## Minimum direct gaps across crystals that contain gallium

The table collects PBE results from GPAW for the minimum direct gaps of 11 crystals that contain gallium. A relaxation with PBEsol provides the crystal structures used here. Unlike the other columns, the mean atomic mass comes directly from the formula rather than from the calculations.

```
crystal	structure	mean atomic mass (u)	minimum direct gap (eV)
Al2GaIn3Sb6	Cm	99.9	0.2
GaInAsP	Pmn2_1	72.6	0.6
Ga2BAs3	P3m1	62.5	0.2
Ga2InP3	R3	57.9	1.0
Ga5InN6	R3	45.6	1.5
AlGa3P4	I-42m	45.0	1.6
GaN	NiAs type	41.9	1.7
MgSc2Ga2CdO8	Pm	35.3	2.6
ScGaO3	R3c	32.5	4.0
GaAlN2	P4/mmm	31.2	2.2
Mg2Sc2AlGaO8	Pm	25.9	3.8
```

The minimum direct gap mostly decreases as the mean atomic mass increases: a higher mean atomic mass usually comes with a smaller minimum direct gap. The tendency does not hold for GaInAsP and Ga2BAs3. With a mean atomic mass of 72.6 u, GaInAsP exceeds Ga2BAs3 (62.5 u) in this respect, but its minimum direct gap of 0.6 eV is larger than that of Ga2BAs3, which is 0.2 eV. Separating the 3 crystals that contain oxygen from the rest gives mean values of minimum direct gap of 3.5 eV and 1.1 eV, respectively.